# Crystals of three elements: calculated minimum optical phonon frequency, maximum zone-centre phonon frequency without LO shift and shear modulus

The table lists the minimum optical phonon frequency, maximum zone-centre phonon frequency without LO shift and shear modulus of 19 crystals of three elements, calculated with PET-OMAD-S in UPET.

```
crystal   structure  min. optical phonon at Γ (cm⁻¹)  max. phonon at Γ, no LO shift (cm⁻¹)  shear modulus (GPa)
SrTiSi2      Pmc2_1                              115                                   416                 49.0
LuVO4      I4_1/amd                               89                                   853                 48.6
Sc3In2N5       Immm                              111                                   601                113.6
InAg6Sn      P4/mmm                               66                                   160                 21.0
Ti4Al3Si       Cmmm                              128                                   337                 64.9
CdHg2S3          Cm                               23                                   288                 15.0
MgCdSe2        R-3m                               73                                   243                 33.5
Al5SbAs4        R3m                               42                                   370                 33.0
Hg2TeSe         R3m                               15                                   159                 12.3
YScN2           R3m                              118                                   588                 36.8
ZrTiN        Pmn2_1                              119                                   580                119.6
Nb6AlP         Pm-3                               92                                   299                 65.1
Cd6TeSe5         R3                               31                                   188                 13.9
ScWO4          Cmmm                              135                                   814                 94.8
RbCdSb       P4/nmm                               38                                   138                 11.4
WMoC          I-4m2                              109                                   742                136.5
Ca2GaGe        Amm2                              109                                   214                 31.6
Tl3BiSe3        R3m                               26                                   161                  8.7
Al7As3P4         Cm                               74                                   423                 39.4
```

Crystals with a higher maximum zone-centre phonon frequency without LO shift tend to have a higher shear modulus as well. The trend does not hold for LuVO4 and ZrTiN. Although the maximum zone-centre phonon frequency without LO shift of LuVO4 is higher (853 cm⁻¹ compared with 580 cm⁻¹), its shear modulus is lower, at 48.6 GPa against 119.6 GPa.

YScN2 and ZrTiN have nearly the same maximum zone-centre phonon frequency without LO shift (588 cm⁻¹ and 580 cm⁻¹) but clearly different values of the shear modulus (36.8 GPa and 119.6 GPa). The mean shear modulus is 90.0 GPa among the 3 crystals that contain nitrogen and 42.4 GPa among the rest. Of the crystals in the table, WMoC has the highest shear modulus (136.5 GPa) and Tl3BiSe3 the lowest shear modulus (8.7 GPa).